**Results for crystals that contain germanium: density of states near the Fermi level and volume per atom**

Listed here are the density of states near the Fermi level and volume per atom of 17 crystals that contain germanium, as obtained from PBEsol calculations run in VASP 6.6.1.

```
crystal        structure  DOS within 0.2 eV of the Fermi level (states/eV per atom)  volume per atom (Å³)
Ag4SiGeSb4          Amm2                                                      0.342                 23.16
Nb4Ge3C            P-43m                                                      0.755                 20.82
ZrGe           NiAs type                                                      0.360                 20.81
ErAl2Ge2           P-3m1                                                      2.318                 20.34
TiGeSnC             Pmm2                                                      0.595                 18.93
TaGe               I-4m2                                                      0.578                 17.49
SiGe2             I4/mmm                                                      0.426                 17.36
PtGe           NiAs type                                                      0.437                 16.93
Ta4GeC3            P-43m                                                      0.370                 15.93
Ti3NbGe4            Pmmm                                                      0.585                 15.78
Ta4GeSnC4           P3m1                                                      0.300                 15.64
W4GeC3             P-43m                                                      0.465                 15.02
GeSnN2             I-42d                                                      0.029                 14.17
CoNi2PtSi2Ge2         Pm                                                      0.297                 13.15
Cu2Ge              P-62m                                                      0.294                 12.97
TiTaGe2O6         P4/mmm                                                      0.320                 12.13
HgGeH6             Fm-3m                                                      0.127                 11.89
```

On the whole, a larger volume per atom goes together with a higher density of states near the Fermi level in this table. Compare Ag4SiGeSb4 with Ti3NbGe4. The volume per atom of Ag4SiGeSb4 is larger (23.16 Å³ against 15.78 Å³), while its density of states near the Fermi level is lower (0.342 states/eV per atom against 0.585 states/eV per atom), contrary to the tendency. Of the crystals in the table, ErAl2Ge2 has the highest density of states near the Fermi level (2.318 states/eV per atom) and GeSnN2 the lowest (0.029 states/eV per atom).